Calculated density, mean nearest-neighbour distance and formation energy for crystals that contain platinum

Here are 10 crystals that contain platinum. The columns show density, mean nearest-neighbour distance and formation energy. These are calculated values. The method is SevenNet-0, and the program is SevenNet 0.13.0. The atomic mass column needs no calculation. The formula fixes it.

```
crystal        structure  density (g/cm³)  mean nearest-neighbour distance (Å)  mean atomic mass (u)  formation energy (eV/atom)
MnNi5CuPt           Pmmm           10.658                                2.484                 75.88                     -0.0212
Fe2Ni3Pt3           P4mm           13.975                                2.501                109.13                     -0.0293
PtSn4               Ccce            8.967                                2.831                133.98                     -0.3158
NiPtSiGe            P4mm           10.438                                2.473                 88.62                     -0.3780
NiPt7Si6Ge2           Pm           11.722                                2.429                108.63                     -0.6054
PdPt2IrSi4            Pm           10.975                                2.431                100.14                     -0.6619
Al6NiCuPt2          P3m1            7.268                                2.481                 67.43                     -0.7299
Ti3Pt3Si2Ge          P-6           10.206                                2.539                 95.29                     -0.9298
CaPt2        cubic Laves           12.373                                2.890                143.41                     -0.9412
MgPtO2              R-3m            8.904                                1.972                 62.85                     -1.4117
```

Among these crystals, Fe2Ni3Pt3 has the highest density. Al6NiCuPt2 has the lowest one. Compare the mean atomic mass with the density. Crystals with a higher mean atomic mass mostly have a higher density too. This is a tendency, not a rule.

Not every pair fits. PtSn4 has the higher mean atomic mass, 133.98 u compared with 75.88 u for MnNi5CuPt. Its density, 8.967 g/cm³, is lower than the 10.658 g/cm³ of MnNi5CuPt. The atoms of PtSn4 are heavier than those of MnNi5CuPt. Still, PtSn4 is less dense. Its volume per atom is 24.812 Å³. For MnNi5CuPt it is 11.823 Å³. Density is mean atomic mass divided by volume per atom. So this difference in volume explains the result.